Computed formation energy and band gap for a set of crystals of three elements

For 11 crystals of three elements, we report the formation energy and band gap as obtained from calculations with r2SCAN+D3(BJ), run in VASP. The column with the mean atomic mass is taken from the formula of each crystal rather than from the calculations.

```
crystal,structure,mean atomic mass (u),formation energy (eV/atom),band gap (eV)
Al3B5Sb8,P3m1,69.3,0.43,0.0
NbBiTe4,P2_1/m,135.4,-0.21,0.0
In3Sb2As,I-4m2,110.5,-0.24,0.0
Mo4Te5Se3,Pm,104.9,-0.39,0.0
PtSnS4,P2/m,73.7,-0.56,1.2
Nb4TeS7,P3m1,60.3,-1.14,0.0
CuSnO3,Pmma,46.1,-1.23,0.0
Hf4Te5S3,Cm,120.7,-1.30,0.0
Zr3TaS8,P2/m,59.3,-1.69,0.0
ZrHfCl8,P2,55.3,-2.15,4.0
MgZnO2,P3m1,30.4,-2.32,2.3
```

Across the table, crystals with a higher formation energy tend to have a higher mean atomic mass as well, although the trend is not strict. An example that runs the other way is Al3B5Sb8, whose formation energy of 0.43 eV/atom is higher than the -1.30 eV/atom of Hf4Te5S3, while its mean atomic mass, 69.3 u, is lower than the 120.7 u found for Hf4Te5S3.

The same kind of departure appears when CuSnO3 is compared with Zr3TaS8. The formation energy of CuSnO3 is higher, at -1.23 eV/atom versus -1.69 eV/atom, while its mean atomic mass is lower, at 46.1 u versus 59.3 u. Of all entries, Al3B5Sb8 has the highest formation energy, at 0.43 eV/atom, while MgZnO2 has the lowest formation energy, at -2.32 eV/atom.